**Results for films with (010) faces: surface energy and mean nearest-neighbour distance**

My calculations with MACE-MPA-0 in MACE gave the surface energy and mean nearest-neighbour distance of the 11 films with (010) faces shown in the table.

<table>
<tr><th>crystal</th><th>crystal structure</th><th>film</th><th>surface energy (J/m²)</th><th>mean nearest-neighbour distance (Å)</th></tr>
<tr><td>AlGa2N3(010)</td><td>Imm2</td><td>14.3 Å</td><td>1.59</td><td>1.9037</td></tr>
<tr><td>WP2(010)</td><td>Cmc2_1</td><td>16.8 Å</td><td>1.20</td><td>2.2756</td></tr>
<tr><td>ZrTiC2(010)</td><td>Pmmn</td><td>9.1 Å</td><td>2.03</td><td>2.1978</td></tr>
<tr><td>PdPtSiGe(010)</td><td>Pmc2_1</td><td>6.2 Å</td><td>1.49</td><td>2.3784</td></tr>
<tr><td>TiSiO4(010)</td><td>Cmmm</td><td>9.4 Å</td><td>0.92</td><td>1.8257</td></tr>
<tr><td>ScGaN2(010)</td><td>Pmmn</td><td>9.0 Å</td><td>0.89</td><td>2.1322</td></tr>
<tr><td>Al3SbPN(010)</td><td>Cm</td><td>5.4 Å</td><td>0.64</td><td>2.0906</td></tr>
<tr><td>Ag3SnP7(010)</td><td>P2_1/m</td><td>5.5 Å</td><td>0.52</td><td>2.2835</td></tr>
<tr><td>GeSnO4(010)</td><td>P2_1/c</td><td>4.9 Å</td><td>1.07</td><td>1.8565</td></tr>
<tr><td>TiNi2Pt2Mo(010)</td><td>Cm</td><td>8.2 Å</td><td>2.20</td><td>2.5527</td></tr>
<tr><td>Al3As2P(010)</td><td>Imm2</td><td>6.0 Å</td><td>0.64</td><td>2.3953</td></tr>
</table>

I also checked whether the surface energy depends on the mean nearest-neighbour distance, but the values in the table show no clear link.